**Crystals of space group Pmm2 that contain sulfur: density, effective electron mass and volume per atom**

The table below lists the calculated density, effective electron mass and volume per atom of 10 crystals of space group Pmm2 that contain sulfur. All values were obtained with r2SCAN in VASP 6.6.1.

```
crystal     density (g/cm³)  electron mass (mₑ)  volume per atom (Å³)
Cd4TeSe2S              5.41               0.099                  29.4
Zn4SeS3                4.46               0.178                  20.3
MgGeCS                 3.50               0.383                  16.7
Mg2Zn2Te3S             4.36               0.194                  28.3
Mg2Cd2Te3S             4.53               0.177                  31.5
Mg3ZnSeS3              2.88               0.249                  22.6
Mg3HgSe2S2             4.09               0.229                  25.2
Be3HgSe2S2             5.09               0.297                  18.4
Mg2Zn2SeS3             3.37               0.222                  21.8
Mg2Hg2Te3S             5.65               0.109                  31.8
```

The effective electron mass and the volume per atom tend to move in opposite directions: a larger effective electron mass usually comes with a smaller volume per atom. Not every pair follows the rule. For Mg3HgSe2S2 the effective electron mass is 0.229 mₑ and for Zn4SeS3 it is 0.178 mₑ, yet the volume per atom of Mg3HgSe2S2 (25.2 Å³) is larger than that of Zn4SeS3 (20.3 Å³).

Of all entries, Cd4TeSe2S shows the smallest effective electron mass, 0.099 mₑ, and MgGeCS the largest, 0.383 mₑ. Zn4SeS3 and Mg2Cd2Te3S have nearly the same effective electron mass (0.178 mₑ and 0.177 mₑ), but their volume per atom differs clearly: 20.3 Å³ against 31.5 Å³. The series Mg2Zn2Te3S 0.194 mₑ, Mg2Cd2Te3S 0.177 mₑ, Mg2Hg2Te3S 0.109 mₑ replaces one element by the next one down the same group, and the effective electron mass decreases with every step.